Crystals of space group Cmm2 that contain sulfur: calculated lattice parameter b and band gap

Using VASP, we computed the lattice parameter b and band gap of 16 crystals of space group Cmm2 that contain sulfur at the PBEsol level. The results are listed in the table.

```
crystal	b (Å)	band gap (eV)
Mg3Zn2BeCd2S8	7.80	2.332
VCu3Se2S2	7.81	0.861
Mg3Zn3Cd2S8	7.88	2.119
MgZn3Se2S2	7.91	1.732
NbCu3Se2S2	7.92	1.421
TaCu3Se2S2	7.94	1.647
Zn3CdSe2S2	7.96	1.213
Ti2VWS8	8.23	0.000
Li2VSeS	8.25	0.000
ZnCd3Te2S2	8.63	0.481
NbAu3Te2S2	8.72	0.000
Na2Cd3Se2S2	8.85	1.028
Zn3PbSe2S2	9.06	0.701
Ba2TeS5	10.01	0.973
Tl8Te3SeS4	11.45	0.000
Cu8Te3SeS4	11.81	0.000
```

Among the crystals considered, Cu8Te3SeS4 has the largest lattice parameter b (11.81 Å), whereas Mg3Zn2BeCd2S8 has the smallest lattice parameter b (7.80 Å). The lattice parameter b and the band gap are inversely correlated: where the lattice parameter b is larger, the band gap is usually smaller. For Ba2TeS5 and Ti2VWS8 the trend is reversed: Ba2TeS5 has the larger lattice parameter b of the two (10.01 Å against 8.23 Å), while its band gap is larger (0.973 eV against 0.000 eV). A further exception concerns TaCu3Se2S2 and VCu3Se2S2: TaCu3Se2S2 has the larger lattice parameter b (7.94 Å against 7.81 Å), yet its band gap of 1.647 eV is larger than the 0.861 eV found for VCu3Se2S2. For the 5 crystals that contain tellurium, we obtain a mean lattice parameter b of 10.12 Å, while the rest average 8.15 Å.